Minimum direct gap and ionisation energy, films with (110) faces that contain phosphorus

The table below holds minimum direct gap and ionisation energy for 15 films with (110) faces that contain phosphorus. All values were calculated with HSE06 using VASP. Structures relaxed beforehand with PBE.

```
crystal,crystal structure,film,minimum direct gap (eV),ionisation energy (eV)
YPb2BiP2S2(110),–,"12 Å, Bi at the surface",0.5,3.77
Sr3Ca6BiSb2P3(110),–,"9 Å, Sb at the surface",1.3,3.81
In2SbP(110),–,"8 Å, Sb at the surface",1.3,4.67
Al2SbP(110),–,"8 Å, Sb at the surface",1.1,4.80
In2BiP(110),–,"10 Å, P at the surface",0.3,4.96
B2SbP(110),–,"8 Å, P at the surface",1.0,5.23
In2AsP(110),–,"8 Å, As at the surface",1.7,5.35
Al2PN(110),–,"8 Å, N at the surface",1.4,5.49
InP(110),–,"8 Å, P at the surface",1.9,5.64
GaP(110),zinc blende,11.7 Å,2.5,5.77
Al2AsP(110),–,"8 Å, As at the surface",2.4,5.95
BP(110),zinc blende,8.0 Å,2.0,6.18
ZnGeP2(110),I-42d,3.9 Å,2.1,6.18
AlP(110),–,"8 Å, P at the surface",2.6,6.28
Al3PN2(110),Cmc2_1,5.0 Å,3.0,6.44
```

In most rows a higher ionisation energy goes with a larger minimum direct gap. Counterexample: ionisation energy of In2BiP(110) is higher than that of Sr3Ca6BiSb2P3(110) (4.96 eV, 3.81 eV), yet the minimum direct gap of In2BiP(110) is smaller (0.3 eV, 1.3 eV). Al3PN2(110) has the highest ionisation energy in the table, 6.44 eV. YPb2BiP2S2(110) has the lowest, 3.77 eV. The 3 crystals that contain bismuth average 4.18 eV in ionisation energy. The others average 5.67 eV.